This table contains 14 crystals of space group P3m1 that contain germanium with their volume per atom and density, calculated with PET-OMat-S+D3(BJ) in UPET 0.3.1. Some of these crystals exist only on paper. Calculations of this kind cannot show which of them can be made.

```
crystal     volume per atom (Å³)  density (g/cm³)
SiGeP2                     22.81              3.0
SiGe                       21.30              3.9
SiGeN2                     12.96              4.1
Ge3SeS5                    20.24              4.2
MgGeN2                     12.00              4.3
Si6GeSn5                   26.22              4.4
SiGe3                      22.16              4.6
GeSnSeS3                   21.97              4.6
GeSeS                      21.19              4.8
SiGe4Sn                    24.40              5.0
GeSn4Se5S5                 23.48              5.2
Ge5Sn3                     27.64              5.4
ZnGeN2                     11.66              5.9
SiGePb2N4                  15.63              7.6
```

The largest value of density belongs to SiGePb2N4 (7.6 g/cm³), the smallest to SiGeP2 (3.0 g/cm³). Across the listed crystals, volume per atom and density vary without a clear connection. Density equals the mean atomic mass divided by the volume per atom. With mass in u and volume in Å³, multiplying by 1.6605 gives g/cm³. The 4 crystals that contain nitrogen have a mean density of 5.5 g/cm³. For the others, the mean is 4.5 g/cm³.